The table below holds 10 crystals that contain tantalum. Its columns give the density of states near the Fermi level and formation energy. The values come from calculations with LDA in GPAW 26.7.0. Unlike the other columns, the mean atomic mass is not computed. It is taken from the formula.

| crystal | mean atomic mass (u) | DOS within 0.2 eV of the Fermi level (states/eV per atom) | formation energy (eV/atom) |
|---|---|---|---|
| Ta3C2 (P-3m1) | 113.37 | 0.53 | −0.61 |
| TaNbWC3 (I4mm) | 82.29 | 0.38 | −0.40 |
| TaNb2PbO6 (Amm2) | 67.00 | 0.27 | −2.32 |
| K2TaNbSe6 (P4/mmm) | 82.59 | 0.44 | −0.79 |
| Ta3Ag3Sn2 (P4mm) | 137.98 | 0.54 | 0.06 |
| TaWSi (Cmcm) | 130.96 | 0.53 | 0.04 |
| TaPb2BiO6 (P4/mmm) | 90.03 | 0.22 | −1.76 |
| HfTaPb2O6 (P4/mmm) | 86.98 | 0.35 | −2.57 |
| HfTaB2 (P4/mmm) | 95.27 | 0.31 | −0.56 |
| ZrTaSiGe (Pmm2) | 93.22 | 0.46 | −0.43 |

Ta3Ag3Sn2 has the highest density of states near the Fermi level here, 0.54 states/eV per atom. TaPb2BiO6 has the lowest, 0.22 states/eV per atom. The density of states near the Fermi level and the formation energy tend to go together. A higher density of states near the Fermi level mostly comes with a higher formation energy. One exception is Ta3C2 against TaNbWC3. Ta3C2 has the higher density of states near the Fermi level (0.53 states/eV per atom against 0.38 states/eV per atom). Yet its formation energy is lower: −0.61 eV/atom against −0.40 eV/atom. K2TaNbSe6 and HfTaB2 give another counterexample. Here K2TaNbSe6 has a higher density of states near the Fermi level than HfTaB2, at 0.44 states/eV per atom versus 0.31 states/eV per atom. But the formation energy of K2TaNbSe6 is lower, at −0.79 eV/atom versus −0.56 eV/atom. Split the table into two groups. The 3 crystals that contain lead average 0.28 states/eV per atom in density of states near the Fermi level. The rest average 0.46 states/eV per atom.